The table covers 9 crystals of space group P-3m1 that contain nitrogen. Its columns give the volume per atom and density of states near the Fermi level, as calculated with LDA in CP2K 2026.2. The mean atomic mass is not a calculated result. It follows from the chemical formula.

<table>
<tr><th>crystal</th><th>mean atomic mass (u)</th><th>volume per atom (Å³)</th><th>DOS within 0.2 eV of the Fermi level (states/eV per atom)</th></tr>
<tr><td>In2PN</td><td>68.7</td><td>16.2</td><td>0.4</td></tr>
<tr><td>Ga2PN</td><td>46.1</td><td>12.7</td><td>0.3</td></tr>
<tr><td>Zr2CN</td><td>52.1</td><td>12.0</td><td>0.3</td></tr>
<tr><td>YSc2N3</td><td>36.8</td><td>11.9</td><td>0.0</td></tr>
<tr><td>Al2PN</td><td>24.7</td><td>11.3</td><td>0.3</td></tr>
<tr><td>ZrMoN2</td><td>53.8</td><td>10.7</td><td>0.3</td></tr>
<tr><td>FeBN2</td><td>23.7</td><td>9.5</td><td>0.3</td></tr>
<tr><td>Sc2BN3</td><td>23.8</td><td>9.0</td><td>0.0</td></tr>
<tr><td>B2PN</td><td>16.7</td><td>7.5</td><td>0.3</td></tr>
</table>

Of the crystals in the table, In2PN has the largest volume per atom, at 16.2 Å³. B2PN has the smallest, at 7.5 Å³. The mean atomic mass and the volume per atom tend to rise together. A higher mean atomic mass usually goes with a larger volume per atom. The tendency does not hold for ZrMoN2 and Ga2PN. The mean atomic mass of ZrMoN2 is higher: 53.8 u against 46.1 u. But its volume per atom is smaller: 10.7 Å³ against 12.7 Å³. The table holds 3 crystals that contain boron. The mean volume per atom is 8.7 Å³ for these and 12.5 Å³ for the rest. Only one element changes in the series B2PN 7.5 Å³, Al2PN 11.3 Å³, Ga2PN 12.7 Å³, In2PN 16.2 Å³. Each step down the group raises the volume per atom.